Sheets that contain nickel: energy above the bulk and density of states near the Fermi level

This entry collects the energy above the bulk and density of states near the Fermi level of 11 sheets that contain nickel. All values come from rev-vdW-DF2 calculations run in VASP 6.6.1.

```
crystal	form	energy above the bulk (J/m²)	DOS within 0.2 eV of the Fermi level (states/eV per atom)
CoNiI4	single layer	0.27	0.63
NiSBr	single layer	0.29	0.65
Ni2P2Te3S3	2 layers	0.35	0.41
MnNiSe2	2 layers	0.38	0.53
TiCdNiTe4	2 layers	0.41	0.78
Fe2NiSe3	single layer	0.42	0.64
CoNiAsI	4 layers	0.43	0.88
NiSb2Te4	single layer	0.44	0.71
MnNiTe2	4 layers	0.47	0.49
Ni2SbTe2	2 layers	0.56	0.52
NiPtS2	single layer	0.58	0.61
```

No crystal here exceeds NiPtS2 in energy above the bulk, and none falls below CoNiI4, whose value of 0.27 J/m² compares with 0.58 J/m² for NiPtS2. The energy above the bulk and the density of states near the Fermi level show no clear relation in this table.